Below are the density, volume per atom and band gap of 6 crystals that contain selenium. They were calculated with PBE. The program was Quantum ESPRESSO 7.5.

```
crystal   structure  density (g/cm³)  volume per atom (Å³)  band gap (eV)
In2Se3         Imm2             4.98                31.110          0.214
Cd3Se2S        P3m1             5.10                28.588          0.525
Cd3Se2S          Cc             5.11                28.547          0.608
HgPb2Se3      P-3m1             8.40                28.055          0.000
Ga2Se3         R-3c             5.61                22.294          0.000
Zn2SeS        F-43m             4.60                21.806          1.406
```

The 3 crystals that contain sulfur have a mean band gap of 0.846 eV. The remaining crystals have a mean of 0.071 eV. Crystals with a larger band gap mostly have a lower density. Compare Cd3Se2S (Cc) with In2Se3. The band gap is larger for Cd3Se2S (Cc) (0.608 eV against 0.214 eV). The density is higher for Cd3Se2S (Cc) (5.11 g/cm³ against 4.98 g/cm³). This runs against the tendency.

Measured band gaps are usually larger than those from PBE. PBE usually gives volumes slightly larger than measured. Its densities are therefore slightly too low.